The energy above the bulk, band gap, layer spacing and mean nearest-neighbour distance of sheets that contain iodine

The table below lists the energy above the bulk, band gap, layer spacing and mean nearest-neighbour distance of 7 sheets that contain iodine, all calculated with vdW-DF-cx in SIESTA.

```
crystal      form  energy above the bulk (J/m²)  band gap (eV)  layer spacing (Å)  mean nearest-neighbour distance (Å)
PbIF     2 layers                           0.3           1.91               8.81                               2.8377
LaIO     2 layers                           0.3           3.31               8.97                               2.7495
LaI3     2 layers                           0.2           2.89               6.98                               3.1661
La2TeI2  2 layers                           0.3           0.00              10.87                               3.2010
TaIN     2 layers                           0.5           0.00              11.36                               2.3680
Hg2PI    3 layers                           0.4           0.00               7.58                               2.6124
PbIBr    2 layers                           0.3           2.60               6.69                               3.1214
```

As a rule of thumb, the mean nearest-neighbour distance runs against the energy above the bulk here. A crystal whose energy above the bulk is higher mostly has a mean nearest-neighbour distance that is smaller. The tendency does not hold everywhere. Compared with LaI3, La2TeI2 has a higher energy above the bulk (0.3 J/m² against 0.2 J/m²) but a larger mean nearest-neighbour distance (3.2010 Å against 3.1661 Å). The largest mean nearest-neighbour distance belongs to La2TeI2 (3.2010 Å), while TaIN has the smallest (2.3680 Å).